## Table of work function and density of states near the Fermi level for films with (100) faces

This memo reports work function and density of states near the Fermi level for 9 films with (100) faces. All values come from PBE calculations in CP2K. These calculations use structures previously relaxed with PBEsol.

\begin{tabular}{lrrrr}
\hline
crystal & crystal structure & film & work function (eV) & DOS within 0.2 eV of the Fermi level (states/eV per atom) \\
\hline
InCu2Au2Sn(100) & I4mm & 6.0 Å & 4.60 & 0.44 \\
ZrHfSi2(100) & P2\_1/c & 12.2 Å & 4.41 & 0.47 \\
CoMo2S4(100) & C2/m & 16.6 Å & 3.79 & 0.56 \\
NbRuO4(100) & Cmmm & 13.0 Å & 5.00 & 0.70 \\
Ir6Ru(100) & C2/m & 8.5 Å & 5.08 & 1.21 \\
Cu2As(100) & P4/nmm & 7.5 Å & 4.82 & 0.51 \\
CoNiCuRu(100) & I-4m2 & 7.1 Å & 5.00 & 1.60 \\
ZrCuSiAs(100) & P4/nmm & 3.6 Å & 4.77 & 0.65 \\
TiPtSi2(100) & Pmn2\_1 & 4.0 Å & 4.69 & 0.61 \\
\hline
\end{tabular}

Ir6Ru(100) tops the table in work function with 5.08 eV. CoMo2S4(100) sits at the bottom with 3.79 eV. In general, where the density of states near the Fermi level is higher, the work function is larger too. One exception is CoMo2S4(100) compared with InCu2Au2Sn(100). Its density of states near the Fermi level is higher (0.56 states/eV per atom against 0.44 states/eV per atom), while its work function is smaller (3.79 eV against 4.60 eV).